Table of distance to the site's neighbours and change in volume per atom for point defects in crystals that contain germanium

The table below lists the distance to the site's neighbours and change in volume per atom of 14 point defects in crystals that contain germanium, all calculated with PET-OMat-S in UPET.

| crystal | crystal structure | defect | mean distance to neighbours (Å) | change in volume (%) |
|---|---|---|---|---|
| Pt2SiGe | P2_1/m | Bi-doped, cell of 32 atoms | 2.8864 | 3.29 |
| SiGe6Sn5 | P3m1 | 6.67% Sb | 2.7676 | 0.52 |
| SiGe3 | P-6m2 | 25% Sb | 2.7098 | 5.40 |
| CoNiGe2 | Pmc2_1 | 25% Fe, +2% biaxial strain in the (100) plane | 2.5783 | −0.25 |
| Si7Ge3 | Imm2 | 7.14% As | 2.4913 | 0.94 |
| SiGe | zinc blende | B-doped, cell of 32 atoms | 2.1459 | −2.61 |
| Si3Ge5Sn2 | C2 | 6.67% C | 2.1432 | −4.29 |
| Si5Ge6Sn | P3m1 | 4.17% C | 2.0657 | −2.82 |
| TiGeO4 | Cmmm | Nb-doped, cell of 24 atoms | 2.0149 | 2.19 |
| CaGe2O5 | Pbam | Ga-doped, cell of 32 atoms | 1.9491 | 1.01 |
| Si3Ge3N8 | Pm | 12.5% C | 1.8742 | 2.36 |
| Si2GeSnC2 | I-4m2 | P-doped, cell of 30 atoms | 1.8701 | −3.13 |
| GeO2 | P4_12_12 | Cu-doped, cell of 24 atoms | 1.8393 | 0.39 |
| SiGeO4 | C2 | Al-doped, cell of 36 atoms | 1.7524 | 1.80 |

The change in volume per atom does not follow the distance to the site's neighbours in any clear way across these crystals. The mean distance to the site's neighbours is 1.8889 Å among the 4 crystals that contain oxygen and 2.3533 Å among the rest. Sorted from the largest distance to the site's neighbours to the smallest distance to the site's neighbours, the list starts with Bi-doped Pt2SiGe at 2.8864 Å and ends with Al-doped SiGeO4 at 1.7524 Å. For Si3Ge3N8 with 12.5% C the distance to the site's neighbours is 1.8742 Å, for P-doped Si2GeSnC2 it is 1.8701 Å, almost the same. Their change in volume per atom, on the other hand, is 2.36 % and −3.13 %.